# Minimum direct gap, electron affinity and ionisation energy, sheets that contain magnesium

The table lists minimum direct gap, electron affinity and ionisation energy for 7 sheets that contain magnesium. All values are calculated with r2SCAN+D3(BJ) in VASP 6.6.1. Geometries come from a relaxation with PBE+D3(BJ).

| crystal | form | minimum direct gap (eV) | electron affinity (eV) | ionisation energy (eV) |
|---|---|---|---|---|
| Mg2SnBr6 | single layer | 3.6 | 3.37 | 6.537 |
| MgBr2 | 4 layers | 5.4 | 2.27 | 7.660 |
| MgZnH4O4 | single layer | 3.2 | 0.94 | 4.127 |
| MgI2 | single layer | 4.7 | 2.43 | 6.670 |
| Mg2ZnCl6 | 2 layers | 5.7 | 2.75 | 8.359 |
| MgCl2 | 3 layers | 6.7 | 1.83 | 8.482 |
| MgSn2O3 | 2 layers | 1.9 | 3.76 | 5.096 |

MgCl2 tops the table in minimum direct gap with 6.7 eV, and MgSn2O3 comes last with 1.9 eV. Ionisation energy and minimum direct gap tend to rise together in this table. MgSn2O3 and MgZnH4O4 go against this. MgSn2O3 has the higher ionisation energy (5.096 eV against 4.127 eV) but a smaller minimum direct gap (1.9 eV against 3.2 eV).